Each of the 18 crystals that contain aluminium in the table has its mean nearest-neighbour distance and band gap listed, as calculated with PBE in ABINIT 10.8.3.

| crystal | mean nearest-neighbour distance (Å) | band gap (eV) |
|---|---|---|
| AlB3N4 (P-43m) | 1.645 | 3.64 |
| LiAlO2 (P3m1) | 1.783 | 1.99 |
| CaLiAlF6 (P-31c) | 1.909 | 7.65 |
| AlIn3O6 (R3) | 2.016 | 1.59 |
| AlBi3O6 (R3) | 2.079 | 2.33 |
| ScAlGaN3 (Imm2) | 2.086 | 1.67 |
| RbAlO2 (Fd-3m) | 2.163 | 3.36 |
| ScAlN2 (P4/mmm) | 2.164 | 0.76 |
| Sc3AlN4 (Cmmm) | 2.184 | 0.32 |
| Y2Sc3AlN6 (C2/m) | 2.221 | 0.25 |
| Sc2AlBP4 (Pm) | 2.239 | 0.00 |
| Al2S3 (P6_1) | 2.267 | 3.10 |
| Al2GaP3 (P3m1) | 2.383 | 1.61 |
| AlGaSbN (P-6m2) | 2.394 | 0.00 |
| Al2AsP (P-4m2) | 2.418 | 1.28 |
| Al4SbPS3 (P-6m2) | 2.458 | 0.00 |
| TaAl3 (I4/mmm) | 2.727 | 0.00 |
| TiAl2Ag (Heusler) | 2.777 | 0.00 |

There is a tendency for the mean nearest-neighbour distance to be smaller in crystals whose band gap is larger. The tendency does not hold for Al2S3 and AlIn3O6. The band gap of Al2S3 is larger, at 3.10 eV against 1.59 eV, but its mean nearest-neighbour distance is larger: 2.267 Å against 2.016 Å. Of all entries, TiAl2Ag has the largest mean nearest-neighbour distance (2.777 Å) and AlB3N4 the smallest mean nearest-neighbour distance (1.645 Å).

With PBE, calculated band gaps tend to come out smaller than measured values.